Films that contain scandium: mean nearest-neighbour distance and surface energy

Each row is one of 13 films that contain scandium. The columns give mean nearest-neighbour distance and surface energy. Every value was calculated with PET-MAD-S 1.6, using UPET.

```
crystal,crystal structure,film,mean nearest-neighbour distance (Å),surface energy (J/m²)
Sc5GeTe4(100),I4/m,9.1 Å,2.7571,0.82
ScAgGe(10-10),P-62m,15.7 Å,2.6911,1.52
ScAuSi(11-20),P-6m2,6.3 Å,2.6096,1.50
ScP(11-20),P6_3/mmc,7.4 Å,2.5735,1.47
YSc2In2N5(010),Imm2,9.2 Å,2.2602,1.10
YScInN3(010),Imm2,4.7 Å,2.2525,1.05
Sc5InN6(100),C2/m,14.3 Å,2.1698,2.96
ScTaC2(11-20),R-3m,9.5 Å,2.1306,3.26
Sc3AlIn2N6(100),C2/m,9.5 Å,2.1260,2.20
YSc4N5(110),I4/m,10.2 Å,2.1215,2.03
Sc2GaInN4(010),P2_1/m,7.9 Å,2.0494,2.37
ScAlN2(001),I4_1/amd,4.2 Å,2.0493,1.58
ScB12(001),Fm-3m,3.7 Å,1.7214,3.62
```

The highest surface energy belongs to ScB12(001), at 3.62 J/m². The lowest belongs to Sc5GeTe4(100), at 0.82 J/m². The mean nearest-neighbour distance and the surface energy tend to move in opposite directions. Crystals with a larger mean nearest-neighbour distance mostly have a lower surface energy.

The trend fails for ScAgGe(10-10) and YScInN3(010). By mean nearest-neighbour distance, ScAgGe(10-10) is ahead: 2.6911 Å against 2.2525 Å. By surface energy, the result is higher for ScAgGe(10-10): 1.52 J/m² against 1.05 J/m². Another departure involves Sc5InN6(100) and ScAlN2(001). With 2.1698 Å, Sc5InN6(100) exceeds the 2.0493 Å of ScAlN2(001) in mean nearest-neighbour distance. The surface energy of Sc5InN6(100) still does not follow. At 2.96 J/m², it is higher than the 1.58 J/m² of ScAlN2(001). ScTaC2(11-20) and YSc4N5(110) match closely in mean nearest-neighbour distance (2.1306 Å, 2.1215 Å). They part clearly in surface energy (3.26 J/m², 2.03 J/m²).